## Crystals of three elements: density, mean nearest-neighbour distance and formation energy

Calculations with SevenNet-l3i5 in SevenNet 0.13.0 give the density, mean nearest-neighbour distance and formation energy of the 8 crystals of three elements shown in the table.

| crystal | structure | density (g/cm³) | mean nearest-neighbour distance (Å) | formation energy (eV/atom) |
|---|---|---|---|---|
| NbBO4 | I4_1/amd | 5.0 | 1.58 | -2.487 |
| CdAl2O4 | Imma | 5.0 | 1.90 | -2.253 |
| Zn2CuO3 | Imm2 | 5.5 | 1.98 | -1.033 |
| Mg3CdF8 | Amm2 | 3.7 | 2.03 | -3.212 |
| Al4AsP3 | P-4m2 | 2.7 | 2.39 | -0.610 |
| ZnHgS2 | Cm | 5.8 | 2.44 | -0.444 |
| TaIn6Mo | P4/mmm | 9.7 | 2.94 | 0.306 |
| NaBiTe2 | R-3m | 6.0 | 3.20 | -0.553 |

- A larger mean nearest-neighbour distance mostly goes with a higher formation energy in this table.
- An exception: Mg3CdF8 has a larger mean nearest-neighbour distance than CdAl2O4 (2.03 Å and 1.90 Å), but the formation energy of Mg3CdF8, -3.212 eV/atom, is lower than that of CdAl2O4, -2.253 eV/atom.
- The highest formation energy in the table belongs to TaIn6Mo, with 0.306 eV/atom. The lowest belongs to Mg3CdF8, with -3.212 eV/atom.